# Calculated mean nearest-neighbour distance and minimum optical phonon frequency of crystals of space group R3m

Calculations with PBE, carried out in VASP, provide the mean nearest-neighbour distance and minimum optical phonon frequency of the 10 crystals of space group R3m listed in the table below. The column for the mean atomic mass is derived from the formula of each crystal rather than from the calculations.

```
crystal       mean nearest-neighbour distance (Å)  mean atomic mass (u)  min. optical phonon at Γ (cm⁻¹)
Tl3SbO3                                      2.23                111.84                           −65.76
CdHgSeS                                      2.62                106.01                            28.22
Al2In2Sb3As                                  2.68                 90.48                            31.01
In5As2P3                                     2.60                 81.69                            34.02
Al2Ga2Sb3As                                  2.62                 79.20                            39.19
Al2Ga3Sb3As2                                 2.57                 77.83                            34.83
TiSnPb2O6                                    2.09                 67.70                           −90.13
NbVPC                                        2.22                 46.71                           210.06
YSc2GaN4                                     2.26                 38.07                            83.98
Al4GaP5                                      2.38                 33.25                            67.23
```

A tendency can be observed for the minimum optical phonon frequency to be lower in crystals whose mean atomic mass is higher, though not without exceptions. The tendency does not hold for Al2In2Sb3As and TiSnPb2O6. The mean atomic mass is 90.48 u for Al2In2Sb3As and 67.70 u for TiSnPb2O6, but the minimum optical phonon frequency of Al2In2Sb3As, 31.01 cm⁻¹, is higher than the −90.13 cm⁻¹ of TiSnPb2O6. The highest minimum optical phonon frequency in the table belongs to NbVPC, at 210.06 cm⁻¹, while the lowest is that of TiSnPb2O6, at −90.13 cm⁻¹. The table lists the computed phonon frequencies. A negative value corresponds to an imaginary frequency, and from this it follows that the structure is not stable in this arrangement. It should be borne in mind that these calculations cannot show whether every crystal considered here can be made. Some are known only as hypothetical structures.